Here we give the density of states near the Fermi level, bulk modulus and Fermi velocity of 11 crystals of space group P6/mmm. The values come from PBEsol calculations in the unnamed code.

| crystal | DOS within 0.2 eV of the Fermi level (states/eV per atom) | bulk modulus (GPa) | mean Fermi velocity (×10⁵ m/s) |
|---|---|---|---|
| LiCu2 | 0.279 | 88.8 | 9.9 |
| NaHg2 | 0.318 | 34.6 | 9.5 |
| MgCu2 | 0.339 | 94.5 | 10.2 |
| YGa2 | 0.415 | 81.2 | 6.4 |
| Ge2Sn | 0.449 | 66.9 | 13.0 |
| MoB2 | 0.485 | 320.5 | 6.5 |
| ThSi2 | 0.521 | 117.5 | 6.0 |
| Al2Mo | 0.539 | 163.0 | 4.0 |
| LaCu2 | 0.606 | 76.1 | 5.5 |
| ThCu2 | 0.695 | 107.2 | 4.2 |
| Hf | 0.817 | 115.0 | 3.7 |

Of all crystals here, Hf has the highest density of states near the Fermi level. Its value is 0.817 states/eV per atom. The lowest density of states near the Fermi level belongs to LiCu2, with 0.279 states/eV per atom. The density of states near the Fermi level and the Fermi velocity tend to move in opposite ways. A higher density of states near the Fermi level usually comes with a lower Fermi velocity. NaHg2 and Ge2Sn are a counterexample. With 0.449 states/eV per atom against 0.318 states/eV per atom, Ge2Sn has the higher density of states near the Fermi level. But its Fermi velocity is higher: 13.0 ×10⁵ m/s, against 9.5 ×10⁵ m/s for NaHg2.